Density of states near the Fermi level, distance to the site's neighbours and change in volume per atom in point defects in crystals that contain tungsten

Calculations with PBEsol in the unnamed code gave the density of states near the Fermi level, distance to the site's neighbours and change in volume per atom of 15 point defects in crystals that contain tungsten. The table shows the results.

<table>
<tr><th>crystal</th><th>crystal structure</th><th>defect</th><th>DOS within 0.4 eV of the Fermi level (states/eV per atom)</th><th>mean distance to neighbours (Å)</th><th>change in volume (%)</th></tr>
<tr><td>WMo2</td><td>CdI2 type</td><td>Zr-doped, cell of 27 atoms</td><td>0.540</td><td>2.7679</td><td>1.0</td></tr>
<tr><td>TiTaW2</td><td>P2/m</td><td>12.5% Bi</td><td>0.916</td><td>3.0272</td><td>3.2</td></tr>
<tr><td>W3Mo2</td><td>Fmmm</td><td>16.7% Nb</td><td>0.520</td><td>2.7480</td><td>1.0</td></tr>
<tr><td>Ta2W2CN3</td><td>P3m1</td><td>O-doped, cell of 32 atoms</td><td>0.269</td><td>2.2498</td><td>0.7</td></tr>
<tr><td>WB2</td><td>P6_3/mmc</td><td>3.12% Ga</td><td>0.273</td><td>1.9084</td><td>2.6</td></tr>
<tr><td>VWN2</td><td>Pmm2</td><td>Ti-doped, cell of 32 atoms</td><td>0.408</td><td>2.1220</td><td>0.6</td></tr>
<tr><td>HfWO5</td><td>Pm</td><td>Cl-doped, cell of 28 atoms</td><td>0.074</td><td>2.5472</td><td>3.4</td></tr>
<tr><td>W3Si4Ge2</td><td>C2/m</td><td>6.25% Ga</td><td>0.196</td><td>2.6605</td><td>0.4</td></tr>
<tr><td>Ta15W</td><td>Pm-3m</td><td>Nb-doped, cell of 32 atoms</td><td>1.221</td><td>2.8547</td><td>0.0</td></tr>
<tr><td>WP2</td><td>Cmc2_1</td><td>Ge-doped, cell of 36 atoms</td><td>0.207</td><td>2.2704</td><td>0.6</td></tr>
<tr><td>W2C</td><td>P-31m</td><td>Ti-doped, cell of 27 atoms</td><td>0.518</td><td>2.0984</td><td>-0.1</td></tr>
<tr><td>Pt2W</td><td>Immm</td><td>Ta-doped, cell of 27 atoms</td><td>0.500</td><td>2.7777</td><td>0.5</td></tr>
<tr><td>W2Mo3Si3</td><td>Ibam</td><td>Bi-doped, cell of 32 atoms</td><td>0.615</td><td>2.7058</td><td>3.1</td></tr>
<tr><td>TiW7</td><td>Cmmm</td><td>14.3% Ta</td><td>0.663</td><td>2.7669</td><td>1.3</td></tr>
<tr><td>WB3</td><td>R-3m</td><td>P-doped, cell of 32 atoms</td><td>0.159</td><td>1.8835</td><td>2.6</td></tr>
</table>

The density of states near the Fermi level ranges from 0.074 states/eV per atom for Cl-doped HfWO5 to 1.221 states/eV per atom for Nb-doped Ta15W. There is a trend between the distance to the site's neighbours and the density of states near the Fermi level. Crystals with a larger distance to the site's neighbours mostly show a higher density of states near the Fermi level. Cl-doped HfWO5 and WB2 with 3.12% Ga go against this trend. Cl-doped HfWO5 has the larger distance to the site's neighbours of the two, 2.5472 Å against 1.9084 Å. Yet its density of states near the Fermi level is lower: 0.074 states/eV per atom against 0.273 states/eV per atom. W3Si4Ge2 with 6.25% Ga and Ti-doped W2C are another exception. W3Si4Ge2 with 6.25% Ga has the larger distance to the site's neighbours, with 2.6605 Å against 2.0984 Å. Yet its density of states near the Fermi level is lower than that of Ti-doped W2C, with 0.196 states/eV per atom against 0.518 states/eV per atom. We can split the table in two. The 3 crystals that contain tantalum average 0.802 states/eV per atom in density of states near the Fermi level. The others average 0.389 states/eV per atom.